## Computed maximum atomic spin moment and gap between filled and empty levels in point defects in crystals that contain oxygen

Here we consider 11 point defects in crystals that contain oxygen and report their maximum atomic spin moment and gap between filled and empty levels, which were calculated at the PBE+D3(BJ) level with Quantum ESPRESSO. Before these calculations, the crystal structures had been relaxed with PBEsol.

| crystal | crystal structure | defect | max. spin moment of an atom (μB) | gap between filled and empty levels (eV) |
|---|---|---|---|---|
| LiAlO2 | R-3m | H interstitial, cell of 29 atoms | 0.446 | 1.72 |
| Al2O3 | C2/m | N-doped, cell of 30 atoms | 0.552 | 1.65 |
| GeO2 | P3_121 | 16.7% N | 0.612 | 1.00 |
| In2Si2O7 | C2/m | 14.3% N | 0.472 | 0.66 |
| CsPH2O4 | P2_1/m | Cs vacancy, cell of 31 atoms | 0.071 | 0.07 |
| SiGeO4 | C222_1 | In-doped, cell of 24 atoms | 0.146 | 0.00 |
| SiGeSn2O8 | I-4 | Sn vacancy (8-fold site), cell of 23 atoms | 0.426 | 0.00 |
| CaH2CClO3 | C2/m | Cl vacancy, cell of 31 atoms | 0.060 | 0.00 |
| MgCdSn2O6 | R3 | 25% Al | 0.114 | 0.00 |
| Zn2SiO4 | I-42d | Zn vacancy, cell of 27 atoms | 0.182 | 0.00 |
| ZnBe3O4 | I-42m | Li-doped, +0.5% biaxial strain in the (001) plane, cell of 40 atoms | 0.109 | 0.00 |

Among these crystals, GeO2 with 16.7% N has the largest maximum atomic spin moment, at 0.612 μB, while the Cl vacancy in CaH2CClO3 has the smallest, at 0.060 μB. Crystals with a larger maximum atomic spin moment tend to have a larger gap between filled and empty levels as well. Among the departures from this tendency is the Sn vacancy in SiGeSn2O8. Its maximum atomic spin moment of 0.426 μB exceeds the 0.071 μB of the Cs vacancy in CsPH2O4, whereas its gap between filled and empty levels (0.00 eV) is smaller than the 0.07 eV found for the Cs vacancy in CsPH2O4. The comparison of GeO2 with 16.7% N with the H interstitial in LiAlO2 gives a further case of this kind. With a maximum atomic spin moment of 0.612 μB, GeO2 with 16.7% N lies above the H interstitial in LiAlO2 at 0.446 μB, and still its gap between filled and empty levels (1.00 eV) is smaller than that of the H interstitial in LiAlO2 (1.72 eV).